# Results for point defects in crystals that contain molybdenum: maximum gap near the Fermi level and change in volume per atom

This table summarises the maximum gap near the Fermi level and change in volume per atom of 11 point defects in crystals that contain molybdenum. Each value comes from a PBEsol calculation run in the unnamed code.

```
crystal      crystal structure                      defect  max. gap near the Fermi level (eV)  change in volume (%)
MoBi6O12                   R-3                     4.17% S                               1.613                   4.7
Sr2ZnMoO6                 I4/m   V-doped, cell of 40 atoms                               1.900                  −1.5
Ba3SrMo4O16                 P1   F-doped, cell of 48 atoms                               3.216                  −0.2
WMoO6                     P2_1  Ta-doped, cell of 32 atoms                               1.380                   1.8
Ba3MoO6                   C2/m   P-doped, cell of 30 atoms                               0.684                   4.2
Na2MoO4                 spinel  Ta-doped, cell of 28 atoms                               4.214                   1.2
CsLiMoO4                 F-43m  Pb-doped, cell of 28 atoms                               3.688                  14.4
MoO3                    P2_1/c   V-doped, cell of 32 atoms                               1.123                  −0.7
CaMoO4                  I4_1/a   W-doped, cell of 48 atoms                               3.407                   0.0
ZnMoO4                    P2/c   P-doped, cell of 48 atoms                               0.952                   2.7
CaMo2PbO8                  I-4                    6.25% Cl                               2.022                   4.7
```

The maximum gap near the Fermi level ranges from 0.684 eV for P-doped Ba3MoO6 to 4.214 eV for Ta-doped Na2MoO4. Sorting by change in volume per atom does not bring the maximum gap near the Fermi level into any recognisable order.